## Computed density and elastic constant C33 across crystals that contain ruthenium

For 16 crystals that contain ruthenium, we calculated the density and elastic constant C33 using MACE-MPA-0 as implemented in MACE 0.3.16, and the results are collected here. Whether each of these crystals can actually be made is not settled by such calculations, and some are known only on paper.

```
crystal        structure  density (g/cm³)  C33 (GPa)
RuMoCN             P-6m2            9.255     601.65
NbRuN2               P-6            8.375     340.70
TiRu2BiO6             R3            7.782     205.74
MnCo2Ni2Pt2Ru     P4/mmm           12.414     275.70
MnNi9PtRu           P4mm           10.285     279.00
Ir3RuSi3Ge            R3           12.884     430.53
ErNiRuSi2          I-4m2            8.091     235.24
RuWN2             P4/mmm           12.937     658.42
Zr2Ru2AsP            P-6            8.472     306.53
TiAlRu              I4mm            6.559     197.95
NiPdRu2Si2         P-6m2            9.128     329.99
AlIn2RuO6            R-3            6.743     173.38
Sr3Ti2RuO9         P-3m1            5.390     270.99
TaAlRu2           P4/mmm           11.472     495.88
BaSrRu2O6         P4/mmm            6.679     232.32
Co2NiRuSi8        P4/mmm            5.123     205.77
```

Crystals with a higher density tend to have a higher elastic constant C33 as well. Compare TiRu2BiO6 and Sr3Ti2RuO9: the density is higher for TiRu2BiO6 (7.782 g/cm³ against 5.390 g/cm³), while the elastic constant C33 of TiRu2BiO6 is lower (205.74 GPa against 270.99 GPa).

The 4 crystals that contain oxygen have a mean density of 6.649 g/cm³, compared with 9.583 g/cm³ for the rest. Ir3RuSi3Ge and RuWN2 have nearly the same density (12.884 g/cm³ and 12.937 g/cm³) but clearly different elastic constants C33 (430.53 GPa and 658.42 GPa). The density ranges from 5.123 g/cm³ for Co2NiRuSi8 to 12.937 g/cm³ for RuWN2.